For 12 crystals of space group P6_3mc, mean nearest-neighbour distance and density were computed at the LDA level with GPAW 26.7.0, as listed below. Mean atomic mass needs no calculation. The formula fixes it.

| crystal | mean atomic mass (u) | mean nearest-neighbour distance (Å) | density (g/cm³) |
|---|---|---|---|
| ReTeS | 115 | 2.472 | 9.85 |
| TaBiC2 | 103 | 2.101 | 9.62 |
| TiAlWC | 68 | 2.247 | 8.74 |
| TaSiC2 | 58 | 1.943 | 8.11 |
| TaSbC2 | 82 | 2.074 | 7.79 |
| HfSiC2 | 58 | 1.953 | 7.54 |
| LiZnSb | 65 | 2.668 | 5.67 |
| SiGe3 | 61 | 2.393 | 4.74 |
| VAlC2 | 25 | 1.885 | 3.76 |
| TiS2 | 37 | 2.385 | 3.49 |
| SiC | 20 | 1.875 | 3.27 |
| NaMgP | 26 | 2.608 | 1.85 |

The density ranges from 1.85 g/cm³ for NaMgP to 9.85 g/cm³ for ReTeS. As a rule, the entries with higher densities also show higher mean atomic masses.

TaSiC2 and LiZnSb go against this: TaSiC2 has the higher density (8.11 g/cm³ against 5.67 g/cm³), yet its mean atomic mass is lower, 58 u against 65 u. The lower density of LiZnSb comes from the room its atoms take up. Its volume per atom is 18.939 Å³, compared with 11.924 Å³ for TaSiC2, and this more than offsets the heavier atoms. The 3 crystals that contain tantalum have a mean density of 8.51 g/cm³, the others one of 5.43 g/cm³.